### Data on effective electron mass and band gap for crystals of four elements

The table lists the effective electron mass and band gap of 9 crystals of four elements, calculated with revPBE in Quantum ESPRESSO 7.5. All structures had been relaxed with PBE prior to these calculations.

<table>
<tr><th>crystal</th><th>electron mass (mₑ)</th><th>band gap (eV)</th></tr>
<tr><td>LuAlGa2O6 (Cm)</td><td>0.328</td><td>2.8</td></tr>
<tr><td>Ba2NbInO6 (Amm2)</td><td>2.437</td><td>1.9</td></tr>
<tr><td>Sr2ScNbO6 (P4/mmm)</td><td>0.454</td><td>0.9</td></tr>
<tr><td>Ba2HfTiO6 (P4/mmm)</td><td>0.733</td><td>1.8</td></tr>
<tr><td>Y2ZrS2N2 (P-6m2)</td><td>0.687</td><td>0.9</td></tr>
<tr><td>TaPb2BiO6 (Fm-3m)</td><td>0.347</td><td>0.8</td></tr>
<tr><td>AlGa2InO6 (Cm)</td><td>0.262</td><td>2.3</td></tr>
<tr><td>NaZr2BiO6 (C2/m)</td><td>1.621</td><td>3.4</td></tr>
<tr><td>Lu2ZrS2N2 (P-6m2)</td><td>0.550</td><td>1.0</td></tr>
</table>

The effective electron mass spans from 0.262 mₑ for AlGa2InO6 to 2.437 mₑ for Ba2NbInO6. No consistent trend connects the band gap with the effective electron mass here.